For 20 zinc-doped crystals we calculated the substitution energy and distance to the site's neighbours with PET-OMat-S, using UPET, and collected the results in the table below.

| crystal | crystal structure | defect | substitution energy (eV) | mean distance to neighbours (Å) |
|---|---|---|---|---|
| MnPd | CsCl type | Zn-doped, cell of 32 atoms | −0.818 | 2.693 |
| NiCu | P4/mmm | Zn-doped, cell of 32 atoms | −0.588 | 2.525 |
| Co3PdSi3Ge | R3 | Zn-doped, cell of 32 atoms | −0.400 | 2.658 |
| Cd2Sn2AsP3 | C2 | Zn-doped, cell of 32 atoms | −0.236 | 2.477 |
| Cd3TeSeS | P3m1 | Zn-doped, cell of 36 atoms | 0.116 | 2.535 |
| GaInSb2 | P3m1 | Zn-doped, cell of 36 atoms | 0.128 | 2.660 |
| InAg3 | Cmmm | Zn-doped, +0.5% biaxial strain in the (110) plane, cell of 32 atoms | 0.148 | 2.958 |
| Fe2Ni | Immm | Zn-doped, cell of 27 atoms | 0.159 | 2.560 |
| AlInAs2 | P-4m2 | Zn-doped, cell of 32 atoms | 0.231 | 2.495 |
| AlGa3In2N6 | P3m1 | Zn-doped, cell of 48 atoms | 0.255 | 2.030 |
| Al2Ga3InN6 | P-4m2 | Zn-doped, cell of 48 atoms | 0.273 | 2.052 |
| AlGa2As3 | Imm2 | Zn-doped, cell of 30 atoms | 0.435 | 2.473 |
| Al2CoAg | P4/mmm | Zn-doped, cell of 32 atoms | 0.449 | 2.541 |
| ScInN2 | P-3m1 | Zn-doped, cell of 36 atoms | 0.623 | 2.319 |
| Sc2InN3 | P-3m1 | Zn-doped, +3% biaxial strain in the (0001) plane, cell of 24 atoms | 0.691 | 2.336 |
| YScInN3 | Imm2 | Zn-doped, cell of 30 atoms | 0.696 | 2.413 |
| Al2AsP | Cm | Zn-doped, −3.6% biaxial strain in the (11-20) plane, cell of 36 atoms | 0.911 | 2.383 |
| AlFeCo2 | Heusler | Zn-doped, cell of 32 atoms | 1.169 | 2.480 |
| Ga2O3 | R-3c | Zn-doped, cell of 40 atoms | 1.995 | 2.128 |
| LiTiO2 | R-3m | Zn-doped, cell of 28 atoms | 3.327 | 2.129 |

Across the table, a higher substitution energy tends to go with a smaller distance to the site's neighbours. Compare Zn-doped AlFeCo2 with Zn-doped AlGa3In2N6. Although Zn-doped AlFeCo2 has the higher substitution energy (1.169 eV, against 0.255 eV), its distance to the site's neighbours of 2.480 Å is larger than the 2.030 Å of Zn-doped AlGa3In2N6.